The band gaps of 9 crystals that contain sodium were computed in Quantum ESPRESSO 7.5 at the rSCAN level and are listed here. All calculations use structures previously relaxed with r2SCAN. No calculation enters the mean atomic mass, which the formula alone fixes.

| crystal | mean atomic mass (u) | band gap (eV) |
|---|---|---|
| NaF (rock salt) | 20.99 | 7.3 |
| NaLiCl2 (P4/mmm) | 25.21 | 6.3 |
| Na3LiCl4 (Pm-3m) | 27.21 | 6.1 |
| NaCo2CuO4 (C2/m) | 33.55 | 0.9 |
| Rb3NaH4 (C2) | 35.43 | 3.2 |
| Na4WMoO8 (F-43m) | 35.70 | 4.9 |
| NaCo2AgO4 (C2/m) | 39.09 | 1.0 |
| Na2TaNbO6 (R3) | 41.58 | 3.1 |
| NaTaO3 (Amm2) | 50.39 | 2.5 |

Where the band gap is larger, the mean atomic mass is usually lower. Compare Na2TaNbO6 with NaCo2CuO4: the band gap is 3.1 eV against 0.9 eV, while the mean atomic mass is 41.58 u against 33.55 u, so Na2TaNbO6 has the higher mean atomic mass despite the larger band gap.